In the table that follows, each of 8 crystals that contain tungsten is listed with its density of states near the Fermi level and maximum atomic spin moment, as calculated in GPAW with PW91. The crystal structures used here had been relaxed beforehand with another method, PBEsol.

```
crystal           DOS within 0.2 eV of the Fermi level (states/eV per atom)  max. spin moment of an atom (μB)
MnW (CsCl type)                                                         1.5                               0.5
Co2W (I4/mmm)                                                           1.4                               0.3
MnW (Cmmm)                                                              0.9                               1.4
TaCo4Ir2W (Amm2)                                                        0.8                               0.3
Zn2FeW (P4/mmm)                                                         0.5                               2.5
Al5CoW2 (P4/mmm)                                                        0.4                               1.2
MnWO4 (Cmmm)                                                            0.3                               3.6
Ba2FeWO6 (Fm-3m)                                                        0.2                               3.6
```

If we order the crystals by density of states near the Fermi level, the maximum atomic spin moment mostly decreases along the list, so a higher density of states near the Fermi level tends to come with a smaller maximum atomic spin moment. One exception is MnW (CsCl type) compared with TaCo4Ir2W. Its density of states near the Fermi level of 1.5 states/eV per atom exceeds the 0.8 states/eV per atom of TaCo4Ir2W, while its maximum atomic spin moment of 0.5 μB is larger than the 0.3 μB of TaCo4Ir2W. The 3 crystals that contain cobalt have a mean maximum atomic spin moment of 0.6 μB, while the others average 2.3 μB.